# How point defects in crystals that contain nitrogen compare in gap between filled and empty levels and maximum atomic spin moment

None of the numbers below were measured. The gap between filled and empty levels and maximum atomic spin moment of these 14 point defects in crystals that contain nitrogen were calculated with r2SCAN+rVV10 in the unnamed code. Before these calculations, the structures had been relaxed with r2SCAN.

\begin{tabular}{lrrrr}
\hline
crystal & crystal structure & defect & gap between filled and empty levels (eV) & max. spin moment of an atom (μB) \\
\hline
CaCN2 & R-3m & C vacancy, cell of 51 atoms & 1.74 & 0.35 \\
CuPN2 & I-42d & Te-doped, cell of 32 atoms & 0.40 & 0.18 \\
Ga3InN4 & P6\_3mc & Ga interstitial, cell of 49 atoms & 0.00 & 0.10 \\
Ag3SeNO3 & R3c & Ge-doped, cell of 32 atoms & 0.09 & 0.50 \\
Ge2SnN4 & P2\_1/m & Ge vacancy (site 1 of 2), cell of 27 atoms & 0.42 & 0.66 \\
Sc3AlGa2N6 & Cm & Ga vacancy (site 2 of 2), cell of 35 atoms & 0.28 & 0.61 \\
ScAlN2 & Pna2\_1 & N vacancy (site 2 of 2), cell of 31 atoms & 0.59 & 0.09 \\
AlGaB4N6 & Cm & Sn-doped, cell of 72 atoms & 0.60 & 0.19 \\
InN & wurtzite & 12.5\% Mn & 0.00 & 3.52 \\
Mg2InSbN4 & Pmn2\_1 & Na-doped, cell of 64 atoms & 0.24 & 0.58 \\
Al2GaN3 & P3m1 & Cd-doped, cell of 48 atoms & 0.00 & 0.22 \\
Al3BN4 & Cmc2\_1 & Fe-doped, cell of 48 atoms & 1.62 & 3.47 \\
YN & P6\_3/mmc & C-doped, cell of 48 atoms & 0.51 & 0.54 \\
AlN & zinc blende & Al vacancy, cell of 53 atoms & 0.31 & 0.48 \\
\hline
\end{tabular}

Of all the crystals here, InN with 12.5% Mn has the largest maximum atomic spin moment (3.52 μB) and the N vacancy in ScAlN2 the smallest (0.09 μB). Knowing the gap between filled and empty levels of a crystal here tells you little about its maximum atomic spin moment.